# Calculated work function and density of states near the Fermi level for sheets that contain titanium

This entry collects work function and density of states near the Fermi level of 8 sheets that contain titanium, each obtained with LDA in GPAW 26.7.0. The geometries were relaxed with PBE+D3(BJ) prior to these calculations.

```json
[
  {"crystal": "TiSn2Se2S4", "form": "single layer", "work function (eV)": 5.98, "DOS within 0.2 eV of the Fermi level (states/eV per atom)": 0.2},
  {"crystal": "ZrTiSnSe6", "form": "2 layers", "work function (eV)": 5.78, "DOS within 0.2 eV of the Fermi level (states/eV per atom)": 0.2},
  {"crystal": "TiSe2", "form": "parallel, Se over Se", "work function (eV)": 5.63, "DOS within 0.2 eV of the Fermi level (states/eV per atom)": 0.3},
  {"crystal": "ZrTi2SnTe8", "form": "single layer", "work function (eV)": 5.12, "DOS within 0.2 eV of the Fermi level (states/eV per atom)": 0.4},
  {"crystal": "TiTe2", "form": "5 layers", "work function (eV)": 5.03, "DOS within 0.2 eV of the Fermi level (states/eV per atom)": 0.5},
  {"crystal": "TiTaTe2S2", "form": "2 layers", "work function (eV)": 4.92, "DOS within 0.2 eV of the Fermi level (states/eV per atom)": 0.6},
  {"crystal": "ZrTiBr2", "form": "single layer", "work function (eV)": 4.32, "DOS within 0.2 eV of the Fermi level (states/eV per atom)": 0.6},
  {"crystal": "TiBr3", "form": "2 layers", "work function (eV)": 5.02, "DOS within 0.2 eV of the Fermi level (states/eV per atom)": 0.7}
]
```

- Where the work function is larger, the density of states near the Fermi level is mostly lower.
- TiBr3 and ZrTiBr2 go against this tendency: TiBr3 has the larger work function (5.02 eV against 4.32 eV), yet its density of states near the Fermi level is higher (0.7 states/eV per atom against 0.6 states/eV per atom).
- Averaged over the 3 crystals that contain selenium, the work function is 5.80 eV, compared with 4.88 eV for the rest.
- The work function of TiSn2Se2S4, 5.98 eV, is the largest work function listed, while that of ZrTiBr2, 4.32 eV, is the smallest work function.